# Computed shear modulus, formation energy and bulk modulus of selected crystals of space group Imma

The table below lists the shear modulus, formation energy and bulk modulus of 6 crystals of space group Imma, as calculated with PET-MAD-S 1.6+D3(BJ) in UPET.

| crystal | shear modulus (GPa) | formation energy (eV/atom) | bulk modulus (GPa) |
|---|---|---|---|
| Si2SnN4 | 200 | −0.59 | 263.04 |
| ZrHfSi2S2 | 89 | −1.41 | 132.71 |
| HfSnS4 | 29 | −1.21 | 45.89 |
| ZnCdSiS4 | 27 | −0.73 | 85.83 |
| ZnCdGeS4 | 26 | −0.61 | 80.52 |
| LiBiI4 | 8 | −1.06 | 14.50 |

Crystals with a higher bulk modulus tend, on the whole, to have a higher shear modulus as well. An exception is ZnCdSiS4 compared with HfSnS4: its bulk modulus is higher, 85.83 GPa against 45.89 GPa, yet its shear modulus, 27 GPa, is lower than the 29 GPa of HfSnS4. With 200 GPa, Si2SnN4 shows the highest shear modulus of the set, while LiBiI4, with 8 GPa, shows the lowest. The calculations do not show that every one of these crystals can be produced, and a number of them are purely hypothetical.